The table lists Poisson's ratio, mean nearest-neighbour distance and bulk modulus for 9 elemental crystals, calculated with PW91 in VASP 6.6.1.

\begin{tabular}{lrrrr}
\hline
crystal & structure & Poisson's ratio & mean nearest-neighbour distance (Å) & bulk modulus (GPa) \\
\hline
Si & P6\_3/mmc & 0.217 & 2.363 & 89.0 \\
Ge & diamond & 0.214 & 2.503 & 59.4 \\
Ir & fcc & 0.241 & 2.747 & 345.0 \\
Cu & fcc & 0.342 & 2.571 & 138.6 \\
Ni & fcc & 0.299 & 2.488 & 196.0 \\
K & bcc & 0.345 & 4.571 & 3.6 \\
Au & fcc & 0.440 & 2.945 & 140.2 \\
Pt & fcc & 0.399 & 2.815 & 246.2 \\
Al & fcc & 0.328 & 2.862 & 74.9 \\
\hline
\end{tabular}

The largest value of Poisson's ratio is found for Au, the smallest for Ge. The two values are 0.440 and 0.214. Crystals with a higher Poisson's ratio mostly have a larger mean nearest-neighbour distance as well. Compare Si (Poisson's ratio 0.217, mean nearest-neighbour distance 2.363 Å) with Ge (Poisson's ratio 0.214, mean nearest-neighbour distance 2.503 Å). Here the crystal with the higher Poisson's ratio has the smaller mean nearest-neighbour distance. A close match in Poisson's ratio between Cu and K (0.342, 0.345) is accompanied by a clear difference in mean nearest-neighbour distance (2.571 Å, 4.571 Å).